For 15 crystals that contain lithium I computed the band gaps with PBE+D2. The calculations were carried out in Quantum ESPRESSO 7.5, and the table summarizes the results. All calculations start from structures that I relaxed previously with PBEsol. Unlike the other columns, the mean atomic mass is not a result of the calculations but is fixed by the formula.

| crystal | structure | band gap (eV) | mean atomic mass (u) |
|---|---|---|---|
| Li2H4BrClO2 | P2_1/m | 5.16 | 16.53 |
| Li2Si | R-3m | 0.00 | 13.99 |
| Li2HCl | R-3m | 4.07 | 12.58 |
| LiNbO3 | R-3 | 4.01 | 29.57 |
| Li4H8BrCl3O4 | Pm | 5.25 | 14.30 |
| Li4H8Br3ClO4 | Pm | 4.71 | 18.75 |
| LiH2BrO | Cmcm | 4.64 | 20.97 |
| LiAg2Sn | Heusler | 0.00 | 85.35 |
| LiAgCl2 | R-3m | 2.62 | 46.43 |
| LiAl3 | Cu3Au type | 0.00 | 21.97 |
| LiNiAgTe2 | C2/m | 0.00 | 85.74 |
| LiSbS2 | R-3m | 0.96 | 48.21 |
| LiMnPd2 | Heusler | 0.00 | 68.68 |
| LiH2ClO | Cmcm | 5.69 | 12.08 |
| LiFePO4 | Pnma | 0.28 | 22.54 |

The band gap and the mean atomic mass broadly run against each other in this table. A larger band gap usually comes with a lower mean atomic mass. This does not hold for LiNbO3 and Li2Si. Although LiNbO3 has the larger band gap (4.01 eV against 0.00 eV), its mean atomic mass (29.57 u) is higher than that of Li2Si (13.99 u). A further exception is found for LiSbS2 and LiAl3: LiSbS2 has the larger band gap (0.96 eV against 0.00 eV), yet its mean atomic mass of 48.21 u is higher than the 21.97 u of LiAl3. The mean band gap is 4.92 eV among the 6 crystals that contain hydrogen and 0.87 eV among those that do not. These calculations leave open whether each crystal can be made. Some of the structures exist only on paper.